For 7 films that contain oxygen, the table gives ionisation energy, minimum direct gap and electron affinity. The values come from r2SCAN calculations that I run in VASP 6.6.1. The geometries are those relaxed with PBE, a separate step with another method.

<table>
<tr><th>crystal</th><th>crystal structure</th><th>film</th><th>ionisation energy (eV)</th><th>minimum direct gap (eV)</th><th>electron affinity (eV)</th></tr>
<tr><td>NaAgO(110)</td><td>half-Heusler</td><td>8.1 Å</td><td>3.5</td><td>0.288</td><td>3.23</td></tr>
<tr><td>NaLaSeO(11-20)</td><td>R3m</td><td>10.0 Å</td><td>4.4</td><td>2.245</td><td>2.11</td></tr>
<tr><td>Pb2O3(010)</td><td>P2_1/c</td><td>8.6 Å</td><td>5.5</td><td>1.308</td><td>4.33</td></tr>
<tr><td>Ta2O5(010)</td><td>Cmmm</td><td>19.7 Å</td><td>5.9</td><td>2.293</td><td>4.57</td></tr>
<tr><td>HfSiO4(110)</td><td>F-43m</td><td>8.7 Å</td><td>6.0</td><td>1.031</td><td>4.99</td></tr>
<tr><td>Lu2O3(0001)</td><td>P-3m1</td><td>17.3 Å</td><td>6.9</td><td>4.591</td><td>2.35</td></tr>
<tr><td>GeO2(001)</td><td>P4_12_12</td><td>9.1 Å</td><td>8.5</td><td>2.569</td><td>5.92</td></tr>
</table>

The minimum direct gap ranges from 0.288 eV for NaAgO(110) up to 4.591 eV for Lu2O3(0001). On the whole, the ionisation energy rises with the minimum direct gap: where the minimum direct gap is larger, the ionisation energy tends to be higher too. Compare NaLaSeO(11-20) with HfSiO4(110). The minimum direct gap is 2.245 eV for NaLaSeO(11-20) and 1.031 eV for HfSiO4(110). The ionisation energy is 4.4 eV and 6.0 eV. So NaLaSeO(11-20) has the larger minimum direct gap and yet the lower ionisation energy.